### Calculated surface energy and mean nearest-neighbour distance for films that contain molybdenum

This section reports calculated values of the surface energy and mean nearest-neighbour distance for 8 films that contain molybdenum. All calculations were carried out in the unnamed plane-wave code at the PBEsol level.

```json
[
  {"crystal": "MoAs2(010)", "crystal structure": "C2/m", "film": "9.8 Å", "surface energy (J/m²)": 1.618, "mean nearest-neighbour distance (Å)": 2.53},
  {"crystal": "HfMoAs2(010)", "crystal structure": "Imm2", "film": "3.5 Å", "surface energy (J/m²)": 1.805, "mean nearest-neighbour distance (Å)": 2.54},
  {"crystal": "TaWMo3(010)", "crystal structure": "Cm", "film": "4.5 Å", "surface energy (J/m²)": 3.136, "mean nearest-neighbour distance (Å)": 2.56},
  {"crystal": "W2MoSi6(100)", "crystal structure": "C2/m", "film": "15.6 Å", "surface energy (J/m²)": 2.771, "mean nearest-neighbour distance (Å)": 2.56},
  {"crystal": "NbMoAs2(10-10)", "crystal structure": "P-3m1", "film": "5.8 Å", "surface energy (J/m²)": 1.479, "mean nearest-neighbour distance (Å)": 2.56},
  {"crystal": "Ta5CoMo4(110)", "crystal structure": "P4/mmm", "film": "9.0 Å", "surface energy (J/m²)": 2.849, "mean nearest-neighbour distance (Å)": 2.64},
  {"crystal": "WMo(010)", "crystal structure": "Imma", "film": "8.9 Å", "surface energy (J/m²)": 3.349, "mean nearest-neighbour distance (Å)": 2.65},
  {"crystal": "W3Mo(010)", "crystal structure": "Cmmm", "film": "6.7 Å", "surface energy (J/m²)": 3.547, "mean nearest-neighbour distance (Å)": 2.67}
]
```

- Ordering the crystals by mean nearest-neighbour distance shows that the surface energy mostly follows. Those with a larger mean nearest-neighbour distance usually have a higher surface energy.
- A counterexample is provided by NbMoAs2(10-10) and HfMoAs2(010). The former has the larger mean nearest-neighbour distance, 2.56 Å as opposed to 2.54 Å, but the lower surface energy, 1.479 J/m² as opposed to 1.805 J/m².
- The mean nearest-neighbour distance ranges from 2.53 Å for MoAs2(010) to 2.67 Å for W3Mo(010).